### Germanium-doped crystals: change in volume per atom and distance to the site's neighbours

GPAW was used to calculate the change in volume per atom and distance to the site's neighbours of 7 germanium-doped crystals with PBEsol, and the results were entered in the table.

```
crystal   crystal structure                      defect  change in volume (%)  mean distance to neighbours (Å)
CuBS2                 I-42d  Ge-doped, cell of 32 atoms                  4.84                           2.3509
Si                  diamond  Ge-doped, cell of 32 atoms                  0.38                           2.3973
NiSi2              fluorite  Ge-doped, cell of 24 atoms                  0.93                           2.3848
Al12W                  Im-3  Ge-doped, cell of 26 atoms                 −0.04                           2.8295
Ga                     Cmce  Ge-doped, cell of 32 atoms                  0.29                           2.7015
AlBAs2                 P3m1  Ge-doped, cell of 36 atoms                 −0.09                           2.4043
Ga3AlAs4                 Cm  Ge-doped, cell of 32 atoms                  0.86                           2.5014
```

Crystals with a larger distance to the site's neighbours tended to have a smaller change in volume per atom. The tendency did not hold for Ge-doped Ga and Ge-doped AlBAs2. With a larger distance to the site's neighbours (2.7015 Å against 2.4043 Å), Ge-doped Ga nevertheless had the larger change in volume per atom of the two (0.29 % against −0.09 %). The largest change in volume per atom was calculated for Ge-doped CuBS2, at 4.84 %, and the smallest change in volume per atom for Ge-doped AlBAs2, at −0.09 %.